8 sheets that contain magnesium listed. Their band gap and ionisation energy were calculated with HSE06@PBE, run in GPAW 26.7.0. Before these runs, all structures were relaxed with PBE+D3(BJ).

| crystal | form | band gap (eV) | ionisation energy (eV) |
|---|---|---|---|
| MgHgI4 | 2 layers | 2.708 | 6.8 |
| MgH2O2 | 2 layers | 5.025 | 5.9 |
| CaMgCl4 | 2 layers | 6.850 | 9.1 |
| MgZnCl4 | 2 layers | 5.977 | 8.9 |
| MgBr2 | 2 layers | 5.866 | 8.1 |
| MgZnI4 | single layer | 2.938 | 6.8 |
| MgCdCl4 | single layer | 5.581 | 8.9 |
| MgCl2 | single layer | 7.432 | 9.2 |

The band gap of MgCl2 is the largest here, 7.432 eV. That of MgHgI4 is the smallest, 2.708 eV. Where the ionisation energy is higher, the band gap is mostly larger as well. One case that does not fit: MgHgI4 against MgH2O2. The ionisation energy of MgHgI4 is higher (6.8 eV against 5.9 eV). Its band gap is smaller (2.708 eV against 5.025 eV). Of these crystals, 4 contain chlorine. Their band gaps average 6.460 eV, against 4.134 eV for the others.